For 9 films with (11-20) faces that contain tin, the ionisation energy, band gap and electron affinity come from calculations with r2SCAN in VASP. The table collects them. These calculations start from structures relaxed with a different method, PBEsol.

| crystal | crystal structure | film | ionisation energy (eV) | band gap (eV) | electron affinity (eV) |
|---|---|---|---|---|---|
| ZnSnN2(11-20) | P3m1 | 5.1 Å | 5.537 | 0.4 | 5.115 |
| SiSnC2(11-20) | R3m | 10.0 Å | 5.145 | 0.6 | 4.546 |
| Hg5Ge3Sn2S5(11-20) | – | 9 Å, Sn at the surface | 4.694 | 0.8 | 3.936 |
| Sn2TeSe(11-20) | R-3m | 8.7 Å | 4.627 | 0.7 | 3.901 |
| SnPbTe2(11-20) | R-3m | 9.0 Å | 4.675 | 0.8 | 3.848 |
| SnPbTeSe(11-20) | R3m | 8.8 Å | 4.720 | 1.0 | 3.755 |
| Sn2SeS(11-20) | R-3m | 4.1 Å | 5.063 | 1.5 | 3.560 |
| Sn2PbSe3(11-20) | P-3m1 | 4.2 Å | 4.877 | 1.5 | 3.397 |
| GeSn(11-20) | wurtzite | 6.5 Å, H-capped | 5.114 | 2.0 | 3.112 |

At the top of the range in ionisation energy is ZnSnN2(11-20), with 5.537 eV. At the bottom is Sn2TeSe(11-20), with 4.627 eV. No clear link between the ionisation energy and the electron affinity appears in these results.